For 13 crystals of space group P4/mmm, the table lists transverse speed of sound, heat capacity at 300 K, basal-plane thermal expansion coefficient at 300 K and longitudinal speed of sound as calculated at the PET-OMAD-S level in UPET.

```
crystal	transverse speed of sound (km/s)	isobaric heat capacity at 300 K (J/(K·mol of atoms))	basal-plane thermal expansion coefficient at 300 K (×10⁻⁶/K)	longitudinal speed of sound (km/s)
TiTaCN	4.0	18.56	4.42	6.99
TaW2Mo	2.4	23.84	4.80	4.79
TaMo3	2.6	23.54	5.33	5.34
Ta3NbC4	3.4	18.73	6.34	6.21
TaNbMo2	2.2	23.79	6.87	4.87
VPt	3.2	23.65	7.18	5.57
TiTaC2	4.1	17.99	7.22	7.04
TiNbC2	4.9	18.20	7.54	8.48
Hf3TiN4	3.6	19.63	8.17	6.13
TiVC2	5.6	17.61	10.01	9.36
ScAlN2	6.4	19.14	12.11	10.23
Cd3SnSe4	2.0	25.22	18.12	3.81
Al3Cu	3.1	23.63	33.19	5.88
```

For these crystals, longitudinal speed of sound and basal-plane thermal expansion coefficient at 300 K appear unrelated. Among the 6 entries that contain tantalum, the basal-plane thermal expansion coefficient at 300 K averages 5.83 ×10⁻⁶/K. The remaining crystals average 13.76 ×10⁻⁶/K.